### Crystals that contain mercury: formation energy and density

This table gives formation energy and density for 10 crystals that contain mercury. Calculations done in SIESTA at the revPBE+D3(BJ) level.

\begin{tabular}{lrrr}
\hline
crystal & structure & formation energy (eV/atom) & density (g/cm³) \\
\hline
CdHg2Te3 & Imm2 & -0.12 & 7.143 \\
Cd5HgTe3S3 & Pm & -0.40 & 5.856 \\
BeHg4Te4Se & R3m & -0.04 & 7.451 \\
ZnHg4Te4Se & R3m & -0.11 & 7.419 \\
CdHg4Te4Se & R3m & -0.12 & 7.413 \\
Cd5HgSe3S3 & Pm & -0.54 & 5.641 \\
Cd5HgTe2SeS3 & Pm & -0.45 & 5.798 \\
Ag2HgI4 & I-4 & -0.51 & 6.074 \\
Cd5HgTeSe2S3 & Pm & -0.49 & 5.726 \\
MgHg4Te4Se & R3m & -0.23 & 7.043 \\
\hline
\end{tabular}

Crystals with a higher density mostly have a higher formation energy too. Not without exceptions. One case that does not fit: Ag2HgI4 against Cd5HgTe2SeS3. The density of Ag2HgI4 is higher (6.074 g/cm³ against 5.798 g/cm³). Its formation energy is lower (-0.51 eV/atom against -0.45 eV/atom). Mean density for the 4 crystals that contain sulfur: 5.755 g/cm³. For the rest: 7.090 g/cm³. BeHg4Te4Se has the highest density in the table, 7.451 g/cm³. Cd5HgSe3S3 has the lowest, 5.641 g/cm³.